**Table: elastic constant C33 and elastic constant C44 for crystals of space group P4/mmm**

The table below gives the elastic constant C33 and elastic constant C44 of 10 crystals of space group P4/mmm, all calculated with EAM in LAMMPS 22 Jul 2025.

| crystal | C33 (GPa) | C44 (GPa) |
|---|---|---|
| Fe2Co2NiPt | 226 | 120.2 |
| TiTaW2Mo4 | 385 | 113.7 |
| Fe2CoNi5 | 199 | 113.2 |
| FeNi | 171 | 102.0 |
| Ni7Au | 217 | 99.6 |
| Ti2NiW | 189 | 97.1 |
| Fe2CoPt5 | 299 | 96.9 |
| Ta5Mo3 | 305 | 94.2 |
| Fe2CoPd5 | 232 | 88.3 |
| Au6PdPt | 198 | 48.0 |

The elastic constant C33 does not follow the elastic constant C44 in any clear way in this set. The elastic constant C44 is highest for Fe2Co2NiPt (120.2 GPa) and lowest for Au6PdPt (48.0 GPa).